The table below lists the Debye temperature, Poisson's ratio and effective electron mass of 9 crystals of space group C2/m, which I calculated with PBEsol in VASP.

```
crystal	elastic Debye temperature (K)	Poisson's ratio	electron mass (mₑ)
LiCo2AgO4	318.8	0.416	0.90
PbGeO3	216.5	0.388	0.61
Sc2Sn2O7	398.2	0.351	0.47
In2Si2O7	518.7	0.327	0.35
Cs2PdPt2S4	141.3	0.317	1.42
Na2ZnSnO4	491.2	0.269	0.30
Mg3Zn2O5	694.4	0.259	0.28
Y2Sc2InN5	635.4	0.232	0.35
Si3GeO8	1023.0	0.224	0.44
```

The effective electron mass ranged from 0.28 mₑ for Mg3Zn2O5 up to 1.42 mₑ for Cs2PdPt2S4. The Debye temperature and the effective electron mass tended to move in opposite directions: where the Debye temperature was higher, the effective electron mass was mostly smaller. Si3GeO8 and Na2ZnSnO4 did not fit this. The Debye temperature of Si3GeO8 was higher (1023.0 K against 491.2 K), but its effective electron mass was larger, 0.44 mₑ against 0.30 mₑ.

These results said nothing about whether each crystal can actually be made. Some of them exist only on paper.